Crystals of space group P31m that contain phosphorus: band gaps

The band gaps of 12 crystals of space group P31m that contain phosphorus were obtained from HSE06@PBE calculations run in GPAW, and the results are tabulated here. The crystal structures had been relaxed with PBEsol before these calculations. Unlike the other columns, the mean atomic mass followed directly from the chemical formula.

```
crystal        band gap (eV)  mean atomic mass (u)
AlIn3B2Sb3P3           1.252                 70.94
Al6Sb3As2P             0.939                 59.00
Al5InP6                2.570                 36.30
Ga6P5N                 1.480                 48.93
Al2In3BSb3P3           0.989                 72.29
AlGa2In3P6             1.763                 58.06
AlGa5P6                2.213                 46.79
Al3GaB2P6              1.677                 29.84
Al5GaP6                2.474                 32.54
Al6SbAs3P2             2.301                 47.53
Al3In3SbAs3P2          1.483                 69.49
Ga6PN5                 2.449                 43.28
```

The calculated band gap was largest for Al5InP6 (2.570 eV) and smallest for Al6Sb3As2P (0.939 eV). Crystals with a larger band gap mostly had a lower mean atomic mass. One counterexample was Al6SbAs3P2, whose band gap of 2.301 eV was larger than that of Al3GaB2P6, at 1.677 eV. Its mean atomic mass, 47.53 u, was nevertheless higher than the 29.84 u found for Al3GaB2P6. For Ga6P5N the band gap was 1.480 eV and the mean atomic mass 48.93 u. For Al3In3SbAs3P2 the band gap was almost the same, 1.483 eV, while the mean atomic mass was clearly different, 69.49 u. Splitting the table into the 5 crystals that contain antimony and the rest gave mean band gaps of 1.393 eV and 2.089 eV.